Effective electron mass, band gap and mean nearest-neighbour distance of sheets that contain sulfur

For 6 sheets that contain sulfur, the effective electron mass, band gap and mean nearest-neighbour distance were calculated with r2SCAN. The calculations were done in GPAW 26.7.0. The table shows the results.

| crystal | electron mass (mₑ) | band gap (eV) | mean nearest-neighbour distance (Å) |
|---|---|---|---|
| Ga4TeSe2S | 0.226 | 1.9 | 2.4475 |
| Ga4Se3S | 0.249 | 2.5 | 2.4179 |
| HfSn3S8 | 0.344 | 1.2 | 2.5611 |
| HfSn2Se3S3 | 0.352 | 0.8 | 2.5893 |
| W3MoSe2S6 | 0.363 | 1.7 | 2.4256 |
| CdSnS2 | 0.372 | 2.1 | 2.4923 |

Most crystals with a larger band gap show a smaller mean nearest-neighbour distance. This does not have to hold for every pair. Comparing CdSnS2 and W3MoSe2S6 shows an exception. The band gap is larger for CdSnS2 (2.1 eV) than for W3MoSe2S6 (1.7 eV). The mean nearest-neighbour distance, however, is larger for CdSnS2 (2.4923 Å) than for W3MoSe2S6 (2.4256 Å). Among these crystals, the band gap is largest for Ga4Se3S, with 2.5 eV. It is smallest for HfSn2Se3S3, with 0.8 eV.